Calculated formation energy, density and volume per atom of crystals of space group I4/mmm

For 9 crystals of space group I4/mmm, the table reports the formation energy, density and volume per atom as calculated with PET-MAD-S 1.6 in UPET. The formula of each crystal fixes its mean atomic mass, so this column is not a calculated result.

| crystal | mean atomic mass (u) | formation energy (eV/atom) | density (g/cm³) | volume per atom (Å³) |
|---|---|---|---|---|
| CdCu2 | 80 | 0.0525 | 9.243 | 14.343 |
| Tl2BC2 | 89 | 1.1181 | 9.556 | 15.416 |
| LaC2 | 54 | -0.3915 | 5.238 | 17.216 |
| Hf2Cu | 140 | -0.1482 | 12.645 | 18.408 |
| BaRh2As2 | 99 | -0.9516 | 7.620 | 21.486 |
| Cs2InAgCl2F4 | 64 | -2.2875 | 4.538 | 23.250 |
| Cs2InAgCl4F2 | 67 | -1.9857 | 4.287 | 25.885 |
| Ca2As | 52 | -1.1171 | 3.172 | 27.061 |
| Ba2CaCl6 | 59 | -2.7675 | 3.268 | 29.782 |

In most pairs of crystals, the one with the higher formation energy has the smaller volume per atom. One exception involves Ca2As and Cs2InAgCl2F4. The formation energy of Ca2As (-1.1171 eV/atom) exceeds that of Cs2InAgCl2F4 (-2.2875 eV/atom), while its volume per atom (27.061 Å³) is larger than that of Cs2InAgCl2F4 (23.250 Å³). No crystal here exceeds Ba2CaCl6 in volume per atom (29.782 Å³), and none falls below CdCu2 (14.343 Å³).